# Density, lattice parameter c and volume per atom in crystals of space group P6/mmm that contain rhodium

Calculations with PBEsol in VASP give the density, lattice parameter c and volume per atom shown here. The set holds 6 crystals of space group P6/mmm that contain rhodium.

```json
[
  {"crystal": "LaGa2Rh3", "density (g/cm³)": 9.5, "c (Å)": 3.821, "volume per atom (Å³)": 17.13},
  {"crystal": "LaRh3B2", "density (g/cm³)": 9.7, "c (Å)": 3.127, "volume per atom (Å³)": 13.36},
  {"crystal": "LuRh3B2", "density (g/cm³)": 11.0, "c (Å)": 3.104, "volume per atom (Å³)": 12.68},
  {"crystal": "LaRh5", "density (g/cm³)": 10.7, "c (Å)": 4.286, "volume per atom (Å³)": 16.89},
  {"crystal": "YRh5", "density (g/cm³)": 10.2, "c (Å)": 4.267, "volume per atom (Å³)": 16.33},
  {"crystal": "RhSn", "density (g/cm³)": 9.6, "c (Å)": 4.300, "volume per atom (Å³)": 19.13}
]
```

The highest density belongs to LuRh3B2 (11.0 g/cm³). The lowest density belongs to LaGa2Rh3 (9.5 g/cm³). Look at volume per atom and density side by side. A larger volume per atom usually comes with a lower density.

LaRh5 goes against this. Its volume per atom is larger than that of LaRh3B2, 16.89 Å³ against 13.36 Å³. Yet its density is higher: 10.7 g/cm³ against 9.7 g/cm³. Density depends on two things: mean atomic mass and volume per atom. For LaRh5, the volume per atom is larger than for LaRh3B2. Its atoms, however, are heavier on average, 108.91 u against 78.21 u. That makes LaRh5 the denser crystal.